**Calculated minimum direct gap, volume per atom, effective electron mass and density of crystals of space group P2/m**

For this exercise we take 9 crystals of space group P2/m and tabulate their minimum direct gap, volume per atom, effective electron mass and density. Every value was calculated with r2SCAN, using VASP.

```
crystal      minimum direct gap (eV)  volume per atom (Å³)  electron mass (mₑ)  density (g/cm³)
CaBrCl                         5.406                30.983                0.72             2.78
GaCdS2Cl                       1.169                23.164                0.23             4.04
BaSiF6                         3.021                13.725                0.55             4.23
ScAg2AsS4                      0.906                19.178                0.20             5.02
Y2Sc2AlInN6                    1.301                12.335                0.41             5.54
WTeO6                          1.687                14.614                0.46             5.79
Mg2ZnCd3O6                     1.314                11.899                0.21             6.36
Ga5InN6                        1.151                 9.991                0.22             7.58
HfCd4SiO8                      1.822                12.026                0.24             7.73
```

At one end of the range of volumes per atom stands CaBrCl, with 30.983 Å³. At the other end is Ga5InN6, with 9.991 Å³. As a general tendency, where the volume per atom is larger, the density is lower. This does not hold for every pair. Although the volume per atom of ScAg2AsS4 (19.178 Å³) is larger than that of BaSiF6 (13.725 Å³), the density of ScAg2AsS4 is higher: 5.02 g/cm³ against 4.23 g/cm³. Why should ScAg2AsS4 be denser than BaSiF6 when its atoms occupy more room? The answer lies wholly in the masses: its atoms average 57.98 u, those of BaSiF6 only 34.93 u. As density is mean atomic mass over volume per atom, the heavier atoms win.